Calculated quantities: density, formation energy and mean nearest-neighbour distance. Set: 11 crystals that contain tantalum. Method: rev-vdW-DF2. Program: CP2K 2026.2.

\begin{tabular}{lrrr}
\hline
crystal & density (g/cm³) & formation energy (eV/atom) & mean nearest-neighbour distance (Å) \\
\hline
ZrTa3C2 (C2/m) & 12.66 & -0.65 & 2.2015 \\
Hf2TaNb2C5 (C2/m) & 11.29 & -0.90 & 2.2442 \\
TaAsF (P3m1) & 9.19 & -1.06 & 2.4210 \\
TaWSe2S2 (P3m1) & 8.06 & -0.88 & 2.5142 \\
TiTaVGe3 (Imm2) & 7.99 & -0.07 & 2.5527 \\
TaWSe4 (P-6m2) & 8.67 & -0.66 & 2.5814 \\
HfTa2Si2Ge4 (P2) & 9.99 & -0.32 & 2.6499 \\
TaCuAg2Te4 (P-42m) & 6.50 & -0.23 & 2.6601 \\
Zr2HfTaSe8 (C2/m) & 6.62 & -1.22 & 2.6660 \\
Ta3WTe7S (Pm) & 8.70 & -0.36 & 2.7436 \\
TaGaCd2Bi4 (Pmm2) & 7.45 & 0.45 & 2.8035 \\
\hline
\end{tabular}

The largest mean nearest-neighbour distance in the table belongs to TaGaCd2Bi4 (2.8035 Å), the smallest to ZrTa3C2 (2.2015 Å). Crystals with a larger mean nearest-neighbour distance mostly have a lower density. Compare HfTa2Si2Ge4 (mean nearest-neighbour distance 2.6499 Å, density 9.99 g/cm³) with TaWSe2S2 (mean nearest-neighbour distance 2.5142 Å, density 8.06 g/cm³). Here the crystal with the larger mean nearest-neighbour distance has the higher density. The comparison of Ta3WTe7S with TiTaVGe3 gives a further deviation. Although the mean nearest-neighbour distance of Ta3WTe7S is larger (2.7436 Å against 2.5527 Å), the density of Ta3WTe7S is higher (8.70 g/cm³ against 7.99 g/cm³). A close match in mean nearest-neighbour distance between HfTa2Si2Ge4 and Zr2HfTaSe8 (2.6499 Å, 2.6660 Å) is accompanied by a clear difference in density (9.99 g/cm³, 6.62 g/cm³).